Results for crystals of space group R32: density of states near the Fermi level and formation energy

Below are 10 crystals of space group R32. Their density of states near the Fermi level and formation energy come from calculations with HSE06, run in the unnamed code.

```
crystal    DOS within 0.2 eV of the Fermi level (states/eV per atom)  formation energy (eV/atom)
InAu5                                                            0.3                       -0.10
TaV2N3                                                           0.0                       -1.29
TiAl5                                                            0.3                       -0.22
InPd5                                                            0.4                       -0.44
InAg5                                                            0.2                       -0.06
Al2Ru3Mo3                                                        0.4                       -0.25
Ta2VN3                                                           0.0                       -1.29
Pd5Sn                                                            0.4                       -0.48
Al2W3Mo3                                                         0.4                       -0.15
VW2N3                                                            0.4                       -0.53
```

It helps to look at a subset. Among the crystals, 3 contain vanadium. Their mean formation energy is -1.04 eV/atom, against -0.24 eV/atom for the remaining ones. Put the formation energy column next to the density of states near the Fermi level column and no pattern appears. In this set there is no clear link between them.